### Crystals of space group P-42m compared by elastic constant C44, Poisson's ratio and volume per atom

Take 7 crystals of space group P-42m. Their elastic constant C44, Poisson's ratio and volume per atom, as listed below, were obtained from PET-OMat-S+D3(BJ) calculations in UPET. We should keep in mind that not all of these crystals may be makeable. Calculations of this kind cannot show that. Some exist only on paper.

| crystal | C44 (GPa) | Poisson's ratio | volume per atom (Å³) |
|---|---|---|---|
| Cd4Te2SeS | 17.16 | 0.3750 | 30.65 |
| Cd4TeSe2S | 19.69 | 0.3749 | 29.21 |
| Mg4Te2SeS | 17.83 | 0.3670 | 28.17 |
| Zn4Te2SeS | 32.50 | 0.3090 | 24.50 |
| Zn4TeSe2S | 38.10 | 0.3076 | 23.16 |
| AlGa2BN4 | 183.66 | 0.2342 | 9.64 |
| Ga5CuS8 | 41.76 | 0.2315 | 20.18 |

In the table, Cd4Te2SeS has the highest Poisson's ratio. That value is 0.3750. At the other end sits Ga5CuS8, with 0.2315. The Poisson's ratio and the volume per atom tend to move together. A higher Poisson's ratio usually comes with a larger volume per atom. There can be exceptions. Compare AlGa2BN4 with Ga5CuS8. The Poisson's ratio is 0.2342 for AlGa2BN4 and 0.2315 for Ga5CuS8. The volume per atom is 9.64 Å³ for AlGa2BN4 and 20.18 Å³ for Ga5CuS8. So here the trend breaks, since the volume per atom of AlGa2BN4 is smaller.